Crystals that contain boron: band gap, volume per atom and density

The table below lists the band gap, volume per atom and density of 6 crystals that contain boron, calculated with revPBE+D3 in GPAW 26.7.0.

| crystal | structure | band gap (eV) | volume per atom (Å³) | density (g/cm³) |
|---|---|---|---|---|
| Al3BP4 | P-43m | 1.099 | 18.112 | 2.471 |
| AlBP2 | P-4m2 | 0.719 | 15.848 | 2.613 |
| BP | zinc blende | 1.250 | 11.640 | 2.980 |
| InBAsP | R3m | 0.000 | 19.199 | 5.006 |
| BAs | wurtzite | 1.169 | 13.770 | 5.169 |
| AlB3P4 | P-43m | 0.960 | 13.844 | 2.748 |

A larger volume per atom mostly goes with a smaller band gap in this table. Compare Al3BP4 and AlBP2: the volume per atom is 18.112 Å³ for Al3BP4 and 15.848 Å³ for AlBP2, so Al3BP4 has the larger volume per atom. Its band gap, however, is larger: 1.099 eV against 0.719 eV. The volume per atom is largest for InBAsP and smallest for BP, at 19.199 Å³ and 11.640 Å³ respectively.